**Minimum direct gap, electron affinity and ionisation energy of films that contain gallium**

Let's start with the table. It has 13 films that contain gallium, and the minimum direct gap, electron affinity and ionisation energy for each come from calculations with HSE06@PBE in GPAW 26.7.0. Just so it's clear, the relaxation of the structures was done earlier, with PBE.

```
crystal         crystal structure                    film  minimum direct gap (eV)  electron affinity (eV)  ionisation energy (eV)
AlGaTeO6(100)             P-42_1m                   6.9 Å                    2.805                     6.3                   9.100
AlGaO3(100)                  C2/m                  20.9 Å                    4.303                     3.9                   8.134
AlGaS3(100)                  C2/m                   7.6 Å                    2.349                     4.4                   6.719
GaN(110)              zinc blende                   4.8 Å                    2.688                     4.2                   6.445
Al2GaP3(100)                I-4m2                   7.8 Å                    2.561                     4.0                   6.114
Al4GaP5(100)                  I-4                   8.7 Å                    1.633                     4.7                   5.978
GaAlP2(010)                Pmc2_1                  13.4 Å                    2.374                     3.8                   5.932
AlGaInP3(010)                  Cm                   8.0 Å                    2.322                     3.8                   5.916
Ga5SbP4(100)                 Imm2                   8.0 Å                    1.789                     3.8                   5.554
AlGaTlP3(010)                Imm2                   6.0 Å                    1.565                     4.6                   5.548
Al3Ga2Sb5(010)                 Cm                   4.4 Å                    1.930                     3.6                   5.344
GaAlSb2(010)                   Cm                   8.8 Å                    1.624                     3.7                   4.986
GaSb(110)                       –  9 Å, Sb at the surface                    1.320                     3.8                   4.821
```

So minimum direct gap and ionisation energy tend to rise together, and a larger minimum direct gap generally means a higher ionisation energy. If you compare Al2GaP3(100) with AlGaS3(100), it goes against the trend. Al2GaP3(100) has the larger minimum direct gap (2.561 eV against 2.349 eV), and still its ionisation energy (6.114 eV) is lower than that of AlGaS3(100) (6.719 eV). Among these crystals, AlGaO3(100) has the largest minimum direct gap, 4.303 eV, while GaSb(110) has the smallest, 1.320 eV.